VASP was used with PBEsol to calculate the mean nearest-neighbour distance and elastic constant C11 of the 6 crystals that contain lead tabulated below.

| crystal | structure | mean nearest-neighbour distance (Å) | C11 (GPa) |
|---|---|---|---|
| CaPbSe2 | R-3m | 2.9787 | 88 |
| MgHgPb2As4 | I-4 | 2.6459 | 61 |
| BaPb2P2 | P-3m1 | 2.8626 | 59 |
| Ta2PbO6 | P-31m | 2.0532 | 242 |
| Zn3PbTe4 | P-43m | 2.7197 | 51 |
| ZnPb2TeSe2 | I4/mmm | 2.8046 | 84 |

Across these entries, mean nearest-neighbour distance does not follow elastic constant C11 in any obvious way. The largest mean nearest-neighbour distance in the table belongs to CaPbSe2 (2.9787 Å), and the smallest to Ta2PbO6 (2.0532 Å).